Calculations with r2SCAN in the unnamed plane-wave code gave the band gap, effective electron mass and volume per atom for 17 crystals of space group P-3m1, which are tabulated below.

\begin{tabular}{lrrr}
\hline
crystal & band gap (eV) & electron mass (mₑ) & volume per atom (Å³) \\
\hline
Ba3ZrPb2O9 & 1.5 & 0.24 & 15.43 \\
Ba2SrTi3O9 & 2.2 & 0.63 & 12.48 \\
Ba3Zr2TiO9 & 3.0 & 0.69 & 14.11 \\
Mg3P2 & 1.6 & 0.34 & 19.44 \\
YScAl2O6 & 4.7 & 0.44 & 11.03 \\
HfTiO4 & 4.0 & 1.21 & 26.94 \\
Hf2GeN4 & 0.8 & 0.30 & 13.70 \\
CdPb2SeS2 & 0.9 & 0.27 & 25.25 \\
Ba3Nb2MnO9 & 1.1 & 0.66 & 14.02 \\
Cs3SnPb2Br9 & 1.5 & 0.20 & 41.09 \\
SnSiO4 & 2.5 & 0.50 & 21.75 \\
SrCaO2 & 3.6 & 0.76 & 15.30 \\
Sr5Ta2Nb2O15 & 3.7 & 0.77 & 13.33 \\
Sr3SeS2 & 2.7 & 0.41 & 28.64 \\
Ba2Ti3PbO9 & 2.2 & 0.66 & 12.56 \\
Ba2CaSn3O9 & 1.9 & 0.21 & 13.72 \\
Zn2NiO3 & 1.6 & 0.25 & 9.50 \\
\hline
\end{tabular}

Among these crystals, the effective electron mass was largest for HfTiO4, with 1.21 mₑ, and smallest for Cs3SnPb2Br9, with 0.20 mₑ. A larger effective electron mass was, as a rule, accompanied by a larger band gap.

The comparison of Ba3Nb2MnO9 with Ba2CaSn3O9 ran counter to this: an effective electron mass of 0.66 mₑ against 0.21 mₑ came with a band gap of 1.1 eV against 1.9 eV, so the band gap of Ba3Nb2MnO9 was smaller. Averaged over the 4 crystals that contain titanium, the effective electron mass was 0.80 mₑ. The remaining crystals averaged 0.41 mₑ.